Listed here are 13 crystals that contain oxygen together with their band gaps, which were computed with LDA using GPAW 26.7.0. Before these calculations, all structures were relaxed with PBE. The mean atomic mass is fixed by the formula of each crystal and is therefore not a calculated quantity.

```json
[
  {"crystal": "Zn2HgO3 (P3m1)", "band gap (eV)": 0.0, "mean atomic mass (u)": 63},
  {"crystal": "ZnBi2O6 (Pmn2_1)", "band gap (eV)": 0.0, "mean atomic mass (u)": 64},
  {"crystal": "SnPbO3 (Amm2)", "band gap (eV)": 0.7, "mean atomic mass (u)": 75},
  {"crystal": "Ta3NbO10 (Pmm2)", "band gap (eV)": 1.7, "mean atomic mass (u)": 57},
  {"crystal": "BaTi2PbO6 (Pmm2)", "band gap (eV)": 2.0, "mean atomic mass (u)": 54},
  {"crystal": "ZrHfTi2O8 (Cmm2)", "band gap (eV)": 2.1, "mean atomic mass (u)": 41},
  {"crystal": "ZrSnPb2O6 (Fm-3m)", "band gap (eV)": 2.3, "mean atomic mass (u)": 72},
  {"crystal": "Sc2GaInO6 (R3)", "band gap (eV)": 3.0, "mean atomic mass (u)": 37},
  {"crystal": "CsKSnH6O6 (R3)", "band gap (eV)": 3.2, "mean atomic mass (u)": 26},
  {"crystal": "Sc2Al3GaIn2O12 (R3)", "band gap (eV)": 3.2, "mean atomic mass (u)": 33},
  {"crystal": "ScAlGa2O6 (R3)", "band gap (eV)": 3.8, "mean atomic mass (u)": 31},
  {"crystal": "ZrHfSiGeO8 (I-4)", "band gap (eV)": 3.9, "mean atomic mass (u)": 42},
  {"crystal": "LaLuAl2O6 (R32)", "band gap (eV)": 4.8, "mean atomic mass (u)": 46}
]
```

Averaged over the 3 entries that contain aluminium, the band gap is 3.9 eV, compared with 1.9 eV for the rest. The mean atomic mass and the band gap tend to move in opposite directions: where the mean atomic mass is higher, the band gap is mostly smaller. The tendency does not hold for every pair. LaLuAl2O6 has the higher mean atomic mass (46 u against 26 u for CsKSnH6O6), yet its band gap of 4.8 eV is larger than that of CsKSnH6O6, at 3.2 eV.